We calculated minimum direct gaps for 11 crystals of three elements. The method was GLLB-SC and the program was GPAW. The results are collected in the table below. These results rest on structures relaxed with PBEsol, which is another method than the one used here. One column needs no calculation at all. The mean atomic mass comes straight from the chemical formula.

```
crystal,structure,minimum direct gap (eV),mean atomic mass (u)
Cd3HgTe4,P3m1,0.6,131.03
Pb3SeS2,Immm,0.9,127.45
ZnCd2Te3,Imm2,1.6,112.17
MgGeSe3,R3c,0.6,66.77
LiZnSb,half-Heusler,1.2,64.69
Ga2AsP,P-4m2,1.9,61.34
GaIn2N3,P-3m1,1.2,56.90
SiGe5C6,P31m,1.2,38.61
ZrGeO4,P-4m2,2.9,37.98
KNbO3,R-3,6.6,36.00
Al3Ga5N8,P1,4.3,33.85
```

Most crystals with a higher mean atomic mass have a smaller minimum direct gap. This is a tendency, not a strict rule. The tendency does not hold everywhere. Take ZnCd2Te3 and LiZnSb. The mean atomic mass of ZnCd2Te3 is 112.17 u and that of LiZnSb is 64.69 u, so ZnCd2Te3 has the higher mean atomic mass. Even so, the minimum direct gap of ZnCd2Te3 is larger than that of LiZnSb, 1.6 eV compared with 1.2 eV.